The following table contains calculated values of density of states near the Fermi level and density for 9 crystals that contain indium. The calculations were carried out in VASP with r2SCAN.

| crystal | DOS within 0.2 eV of the Fermi level (states/eV per atom) | density (g/cm³) |
|---|---|---|
| Ga2In2AsN3 (Pm) | 0.101 | 5.6 |
| GaIn2BiP2 (P3m1) | 0.023 | 5.7 |
| In2CuSnO6 (P-6m2) | 0.090 | 6.7 |
| La2InCu2 (P4/mbm) | 0.646 | 7.1 |
| Gd3InN (Pm-3m) | 0.312 | 8.6 |
| InCu (P4/mmm) | 0.325 | 8.7 |
| In2Pt (antifluorite) | 0.365 | 10.7 |
| InCu2Au2Sn (I4mm) | 0.289 | 11.7 |
| InIr3 (Cu3Au type) | 0.983 | 18.5 |

The highest density in the table is found for InIr3 (18.5 g/cm³), and the lowest density for Ga2In2AsN3 (5.6 g/cm³). In general, the density tends to be higher where the density of states near the Fermi level is higher. This is a tendency, not a strict rule. An exception to this tendency is formed by La2InCu2 and InCu2Au2Sn. The density of states near the Fermi level of La2InCu2 is higher (0.646 states/eV per atom against 0.289 states/eV per atom), yet its density (7.1 g/cm³) is lower than that of InCu2Au2Sn (11.7 g/cm³).